Computed mean nearest-neighbour distance and transverse speed of sound of crystals that contain zirconium

For 11 crystals that contain zirconium, the mean nearest-neighbour distance and transverse speed of sound given below were calculated with PBEsol using VASP 6.6.1.

```json
[
  {"crystal": "ZrSiO4", "structure": "F-43m", "mean nearest-neighbour distance (Å)": 1.68, "transverse speed of sound (km/s)": 3.062},
  {"crystal": "ZrSi2N3", "structure": "P-3m1", "mean nearest-neighbour distance (Å)": 2.00, "transverse speed of sound (km/s)": 5.411},
  {"crystal": "ScZr2B6", "structure": "R-3m", "mean nearest-neighbour distance (Å)": 2.05, "transverse speed of sound (km/s)": 6.581},
  {"crystal": "ZrTaCN", "structure": "P4/mmm", "mean nearest-neighbour distance (Å)": 2.23, "transverse speed of sound (km/s)": 4.224},
  {"crystal": "ZrC", "structure": "rock salt", "mean nearest-neighbour distance (Å)": 2.34, "transverse speed of sound (km/s)": 5.051},
  {"crystal": "ZrNi4Cu", "structure": "F-43m", "mean nearest-neighbour distance (Å)": 2.47, "transverse speed of sound (km/s)": 3.240},
  {"crystal": "Zr4P3N", "structure": "Pm-3m", "mean nearest-neighbour distance (Å)": 2.55, "transverse speed of sound (km/s)": 3.783},
  {"crystal": "ZrCo2Sn", "structure": "Heusler", "mean nearest-neighbour distance (Å)": 2.69, "transverse speed of sound (km/s)": 3.010},
  {"crystal": "ZrZn", "structure": "CsCl type", "mean nearest-neighbour distance (Å)": 2.85, "transverse speed of sound (km/s)": 2.615},
  {"crystal": "ZrZn2In", "structure": "P4/mmm", "mean nearest-neighbour distance (Å)": 2.91, "transverse speed of sound (km/s)": 2.865},
  {"crystal": "ZrHg3", "structure": "Cu3Au type", "mean nearest-neighbour distance (Å)": 3.09, "transverse speed of sound (km/s)": 1.520}
]
```

The largest mean nearest-neighbour distance belongs to ZrHg3, at 3.09 Å. The smallest belongs to ZrSiO4, at 1.68 Å. Crystals with a larger mean nearest-neighbour distance mostly have a lower transverse speed of sound. The tendency does not hold for ZrC and ZrSiO4. Although ZrC has the larger mean nearest-neighbour distance, 2.34 Å compared with 1.68 Å, its transverse speed of sound of 5.051 km/s is higher than the 3.062 km/s of ZrSiO4.